Below are longitudinal speed of sound, elastic constant C44 and transverse speed of sound for 12 crystals that contain tellurium. These are calculated values, obtained with PET-OMat-S in UPET.

```
crystal      structure  longitudinal speed of sound (km/s)  C44 (GPa)  transverse speed of sound (km/s)
MgHg4Te2Se3        R3m                               2.874      11.27                              1.42
Hg2TeS            R-3m                               2.752      15.50                              1.21
Sn4Te3Se        P4/mmm                               3.269       9.85                              1.81
Mg2Zn5CdTe8        R3m                               3.526      14.07                              1.85
EuPbTe2           R-3m                               2.956      31.18                              1.65
BaTe         rock salt                               3.163      10.77                              1.80
CoNiTe2           R-3m                               3.639      44.58                              1.49
GeTe         rock salt                               3.473      16.19                              2.17
Ge2TeS          P4/mmm                               4.185      16.77                              2.40
CoCu2GeTe4       I-42m                               3.050      18.19                              1.52
GeSn2Te2Se       P-3m1                               3.479      40.85                              1.96
Hg4TeSe2S       P4/mmm                               2.783      16.33                              1.39
```

The highest longitudinal speed of sound is found for Ge2TeS, with 4.185 km/s. The lowest is found for Hg2TeS, with 2.752 km/s. Crystals with a higher transverse speed of sound mostly have a higher longitudinal speed of sound as well. The tendency does not hold for Sn4Te3Se and CoNiTe2. Here Sn4Te3Se has the higher transverse speed of sound, 1.81 km/s against 1.49 km/s, but a lower longitudinal speed of sound, 3.269 km/s against 3.639 km/s. The same happens for GeTe and Mg2Zn5CdTe8. Of the two, GeTe has the higher transverse speed of sound (2.17 km/s vs. 1.85 km/s). Its longitudinal speed of sound is still lower (3.473 km/s vs. 3.526 km/s). The 3 crystals that contain mercury have a mean longitudinal speed of sound of 2.803 km/s. The others have a mean of 3.416 km/s.